Using CHGNet 0.3.0 in the chgnet package, we computed the mean nearest-neighbour distance and density of 18 crystals of space group I4/mmm. The table summarizes what came out.

| crystal | mean nearest-neighbour distance (Å) | density (g/cm³) |
|---|---|---|
| LaRu2Si2 | 2.57 | 7.32 |
| Fe | 2.44 | 8.70 |
| Ni | 2.43 | 8.96 |
| YIr2Si2 | 2.56 | 10.58 |
| LaCo2Ge2 | 2.53 | 7.78 |
| CaMn2Ge2 | 2.58 | 5.60 |
| Ba2HfO4 | 2.27 | 7.15 |
| Cu | 2.50 | 8.86 |
| Ce2ZrO6 | 2.30 | 6.73 |
| BaMn2As2 | 2.64 | 6.11 |
| MnCd2O4 | 1.99 | 6.84 |
| BaRu2As2 | 2.65 | 7.41 |
| Ca2GeO4 | 2.01 | 4.25 |
| FeNi3 | 2.49 | 8.79 |
| ThRu2Ge2 | 2.63 | 10.42 |
| BaNi2As2 | 2.58 | 6.62 |
| LuNi2Si2 | 2.43 | 7.99 |
| BaMnSb2 | 3.06 | 5.92 |

The highest density in the table belongs to YIr2Si2, and the lowest density belongs to Ca2GeO4. No clear trend links density to mean nearest-neighbour distance in this set of crystals.